This table gives computed longitudinal speed of sound and formation energy for 17 crystals of three elements. The calculations used PBE as implemented in VASP.

```
crystal                   longitudinal speed of sound (km/s)  formation energy (eV/atom)
MgCo2O4 (spinel)                                       7.574                     -1.5697
ScGa3N4 (Pm-3m)                                        7.693                     -0.3983
Hf3SiO8 (P-43m)                                        6.257                     -3.3105
GeSn4C3 (P-43m)                                        5.103                      0.7895
CdAs2O6 (P-31m)                                        6.044                     -1.2425
HfNiO3 (R-3)                                           5.518                     -2.2877
Al2TlP3 (I-4m2)                                        5.344                     -0.3205
BaMgS2 (R-3m)                                          4.723                     -1.6107
TaRuN (P4/nmm)                                         6.077                     -0.5672
Ga2InP3 (Imm2)                                         5.463                     -0.3454
ZrWN (P3m1)                                            5.838                     -0.6345
SiGe2C3 (Cm)                                           8.455                      0.4359
MgPb2Se3 (P-3m1)                                       3.518                     -0.7550
Mg3Se2S (Imm2)                                         5.022                     -1.3047
KCdF3 (cubic perovskite)                               4.644                     -2.4221
TiCrH (Amm2)                                           6.822                     -0.0514
TaCoRu2 (P4/mmm)                                       5.726                     -0.1942
```

At 8.455 km/s, SiGe2C3 shows the highest longitudinal speed of sound of the set. MgPb2Se3 shows the lowest, with 3.518 km/s. Knowing the formation energy of a crystal here does not indicate its longitudinal speed of sound in any clear way.